# Band gap and lattice parameter a in a set of crystals of space group Fm-3m that contain oxygen

The table covers 10 crystals of space group Fm-3m that contain oxygen. Its columns give the band gap and lattice parameter a, computed with r2SCAN in VASP.

| crystal | band gap (eV) | a (Å) |
|---|---|---|
| Sr2ZrGeO6 | 4.8 | 7.935 |
| Sr2ZrSnO6 | 5.0 | 8.214 |
| Ba2TaAlO6 | 4.1 | 7.975 |
| Ca2SbPO6 | 2.3 | 7.791 |
| Ba2InSbO6 | 1.6 | 8.296 |
| CsRbSb2O6 | 0.0 | 8.164 |
| BaBiO3 | 0.0 | 8.752 |
| HfNbPb2O6 | 0.0 | 8.179 |
| Sr2ZrPbO6 | 3.2 | 8.376 |
| SrV2O6 | 0.2 | 7.479 |

BaBiO3 has the largest lattice parameter a in the table, at 8.752 Å. SrV2O6 has the smallest lattice parameter a, at 7.479 Å. The band gap says little about the lattice parameter a here. The two do not follow each other in any clear way. The mean lattice parameter a is 8.341 Å for the 3 crystals that contain barium, and 8.020 Å for the rest. The series Sr2ZrGeO6 7.935 Å, Sr2ZrSnO6 8.214 Å, Sr2ZrPbO6 8.376 Å changes one element at a time, down a single group. The lattice parameter a grows steadily along it.